### Computed density and volume per atom of selected crystals of space group Cm

This file covers 11 crystals of space group Cm. Their density and volume per atom are results of calculations with PET-OMAD-S in UPET, not measured values. The mean atomic mass is determined by the formula and is therefore independent of the method used.

```
crystal      mean atomic mass (u)  density (g/cm³)  volume per atom (Å³)
Cu3Ag2Pt                   100.24           12.014                  13.9
TaNbWP3                     91.77           10.147                  15.0
CdPbTe2                    143.70            7.963                  30.0
Al5Cu3Ag2                   54.13            5.984                  15.0
Si4GeSnPbC5                 47.58            5.735                  13.8
In3AsPN                     77.39            5.734                  22.4
Ba2Mg4Bi3As                107.37            5.639                  31.6
AlIn2Sb2P                   88.52            5.053                  29.1
Al2Ga2Se3S3                 52.65            4.300                  20.3
GaAl3N4                     25.84            4.010                  10.7
Sc3AlB2N6                   22.29            3.001                  12.3
```

As a tendency, the density is higher for crystals whose mean atomic mass is higher. One case that departs from this is Ba2Mg4Bi3As, whose mean atomic mass of 107.37 u exceeds the 54.13 u of Al5Cu3Ag2, while its density of 5.639 g/cm³ is lower than the 5.984 g/cm³ of Al5Cu3Ag2. Compared with Al5Cu3Ag2, Ba2Mg4Bi3As has heavier atoms, yet a lower density. The explanation is its volume per atom of 31.6 Å³, which exceeds the 15.0 Å³ of Al5Cu3Ag2.